# Calculated values of band gap and formation energy for crystals of two elements

The table lists the band gap and formation energy of 13 crystals of two elements, which we calculate with PBEsol+D3 in SIESTA.

```
crystal  structure  band gap (eV)  formation energy (eV/atom)
Lu2S3         R-3c            2.1                     -2.1883
SnO2        rutile            0.4                     -1.6749
CaF2        rutile            6.8                     -4.1877
RbI      CsCl type            3.5                     -1.9539
SnO2        P6_422            1.7                     -1.0920
RbCl     CsCl type            5.2                     -2.3103
CdCl2         R-3m            3.5                     -1.2516
In2O3         R-3c            1.0                     -1.6813
Al2O3         R-3c            6.0                     -3.1812
Al2O3          R3m            4.2                     -3.0637
ZnTe        P6_3mc            1.4                     -0.1787
CaF2          Pnma            7.8                     -4.2745
InN       wurtzite            0.0                     -0.1971
```

Crystals with a higher formation energy mostly have a smaller band gap. The tendency does not hold for SnO2 (P6_422) and SnO2 (rutile). Although SnO2 (P6_422) has the higher formation energy of the two, -1.0920 eV/atom against -1.6749 eV/atom, its band gap of 1.7 eV is larger than the 0.4 eV of SnO2 (rutile). The tendency fails for CdCl2 and In2O3 too. Here CdCl2 reaches the higher formation energy (-1.2516 eV/atom against -1.6813 eV/atom), and yet the band gap of CdCl2 is larger than that of In2O3, at 3.5 eV compared with 1.0 eV. InN gives the smallest band gap we find in this table, 0.0 eV, while CaF2 (Pnma) gives the largest band gap, 7.8 eV.